### Calculated mean nearest-neighbour distance, formation energy and density of states near the Fermi level for crystals that contain nickel

This memo covers 15 crystals that contain nickel. For each one the table gives the mean nearest-neighbour distance, formation energy and density of states near the Fermi level, calculated with PBEsol in VASP.

```
crystal	mean nearest-neighbour distance (Å)	formation energy (eV/atom)	DOS within 0.2 eV of the Fermi level (states/eV per atom)
Al4NiPt3 (R3)	2.508	-0.954	0.2
HfNiIrSi2 (Cccm)	2.394	-0.850	0.4
ZrNiSi2 (Pmc2_1)	2.436	-0.517	0.6
HfNiSiGe (Pm)	2.448	-0.423	0.5
NiPd2IrGe2 (P-4m2)	2.423	-0.422	0.4
Ti4Co5Ni (P4/mmm)	2.481	-0.327	1.1
AlNi2Cu2 (R-3m)	2.462	-0.132	0.6
Ni5IrWMo (Amm2)	2.512	-0.132	0.8
InNi2 (P6_3/mmc)	2.497	-0.055	0.7
Mn2Co3Ni3 (Pmm2)	2.424	-0.003	1.4
NiAg2Sn (Pmn2_1)	2.745	0.005	0.5
NiIr (R-3m)	2.561	0.028	1.5
In2Ni (P-3m1)	2.626	0.059	0.6
Ni2CuIr3 (P3m1)	2.548	0.116	1.3
In2CoNi (P3m1)	2.524	0.367	1.1
```

In2CoNi has the highest formation energy in the table, at 0.367 eV/atom, and Al4NiPt3 the lowest formation energy, at -0.954 eV/atom. Formation energy and mean nearest-neighbour distance broadly move together. Most crystals with a higher formation energy also have a larger mean nearest-neighbour distance. An example against the trend: Mn2Co3Ni3 has a higher formation energy than Al4NiPt3, -0.003 eV/atom compared with -0.954 eV/atom, and still a smaller mean nearest-neighbour distance, 2.424 Å compared with 2.508 Å. The same happens with In2CoNi and NiAg2Sn. Although In2CoNi has the higher formation energy (0.367 eV/atom versus 0.005 eV/atom), its mean nearest-neighbour distance is smaller: 2.524 Å against 2.745 Å for NiAg2Sn. The 3 crystals that contain silicon have a mean formation energy of -0.597 eV/atom. For the others the mean is -0.121 eV/atom.